For this entry we calculated the volume per atom, effective hole mass and effective electron mass of 8 crystals that contain cadmium, using r2SCAN as implemented in the unnamed code.

```
crystal	structure	volume per atom (Å³)	hole mass (mₑ)	electron mass (mₑ)
Cd2TeSe	Cm	31.9	0.250	0.092
Zn3CdTe4	P6_3mc	30.2	0.266	0.111
CaMg2ZnCd2Se6	Cm	27.9	0.584	0.181
Cd3SeS2	Imm2	26.5	0.325	0.131
Zn2Cd2SeS3	R3m	23.2	0.370	0.157
GaCdCuS3	Cm	20.7	0.413	0.144
MgZn2Cd3O6	P3m1	14.0	0.515	0.156
Cd2H3F	Pn-3m	11.7	0.378	0.335
```

If you sort by effective electron mass, you will see the volume per atom fall as the effective electron mass rises for most of the crystals, though not for every one. An exception to watch for is CaMg2ZnCd2Se6. Its effective electron mass of 0.181 mₑ is above the 0.144 mₑ of GaCdCuS3, and still its volume per atom (27.9 Å³) is larger than that of GaCdCuS3 (20.7 Å³). Averaged over the 4 crystals that contain selenium, the volume per atom is 27.4 Å³, compared with 19.1 Å³ for the remaining ones.